For 10 point defects in crystals that contain oxygen, the maximum atomic spin moment and maximum gap near the Fermi level below were computed with PBEsol using SIESTA 5.4.2. The crystal structures were relaxed beforehand with PBE.

| crystal | crystal structure | defect | max. spin moment of an atom (μB) | max. gap near the Fermi level (eV) |
|---|---|---|---|---|
| WO3 | ReO3 type | F interstitial, cell of 33 atoms | 0.566 | 0.38 |
| ZnBe3O4 | Amm2 | N-doped, cell of 32 atoms | 0.741 | 2.82 |
| ZrHf2MoO8 | Amm2 | O vacancy (site 3 of 6), cell of 23 atoms | 1.676 | 1.25 |
| ZnSiO3 | C2/m | N-doped, cell of 30 atoms | 0.706 | 1.61 |
| ZrSiO4 | I4_1/a | Nb-doped, cell of 24 atoms | 0.781 | 2.71 |
| SiSn3O8 | C2/m | Sn vacancy (site 2 of 2), cell of 35 atoms | 0.603 | 1.00 |
| YNbO4 | P2/c | N-doped, cell of 24 atoms | 0.593 | 2.04 |
| GaInCdO4 | Imma | In vacancy, cell of 27 atoms | 0.427 | 0.79 |
| Mn2CrO6 | – | Sb-doped, sheet, cell of 36 atoms | 2.881 | 0.46 |
| Zr3Hf3N4O6 | Cm | 12.5% C | 0.398 | 1.94 |

Sb-doped Mn2CrO6 has the largest maximum atomic spin moment in the table, 2.881 μB, and Zr3Hf3N4O6 with 12.5% C the smallest, 0.398 μB. These data show no clear trend of maximum atomic spin moment with maximum gap near the Fermi level.